## Calculated minimum optical phonon frequency, volume per atom and bulk modulus for crystals that contain aluminium

Calculated minimum optical phonon frequency, volume per atom and bulk modulus for 12 crystals that contain aluminium (PET-OMat-S, UPET).

| crystal | min. optical phonon at Γ (cm⁻¹) | volume per atom (Å³) | bulk modulus (GPa) |
|---|---|---|---|
| AlGaIn3Sb5 (R3m) | 22.26 | 33.948 | 39 |
| CsSrAl7Ge (P4mm) | 35.70 | 23.623 | 43 |
| Al4Ga2SbAs5 (P3m1) | 36.43 | 24.696 | 60 |
| AlSnAsSe (P4/mmm) | -48.68 | 22.895 | 63 |
| Al2Cu2Se3S (C2) | 59.39 | 21.218 | 69 |
| Li2MnAlO4 (Pmn2_1) | 149.03 | 10.764 | 81 |
| Al3GaIn2N6 (P3m1) | 59.73 | 12.544 | 157 |
| Al3CoNi2 (P2_1/m) | 121.00 | 11.908 | 161 |
| TaAlCoRu (P4mm) | 140.73 | 14.078 | 200 |
| Ti3Al2W3C4 (P-3m1) | 53.99 | 12.469 | 200 |
| Sc5Al3N8 (Pm) | 146.13 | 10.406 | 207 |
| AlWN2 (Imm2) | 196.90 | 9.639 | 271 |

Range of bulk modulus: from 39 GPa for AlGaIn3Sb5 up to 271 GPa for AlWN2. Most crystals with a larger volume per atom have a lower bulk modulus, but the trend is not strict. Compare TaAlCoRu with Li2MnAlO4: TaAlCoRu has the larger volume per atom (14.078 Å³ against 10.764 Å³) but the higher bulk modulus (200 GPa against 81 GPa). Averaged over the 3 crystals that contain nitrogen, the bulk modulus is 212 GPa. The remaining crystals average 102 GPa.

Where the table shows a negative frequency, read it as imaginary. It indicates that the structure is unstable in this form. Whether every crystal here can be made is not something these calculations show. Some are purely on paper.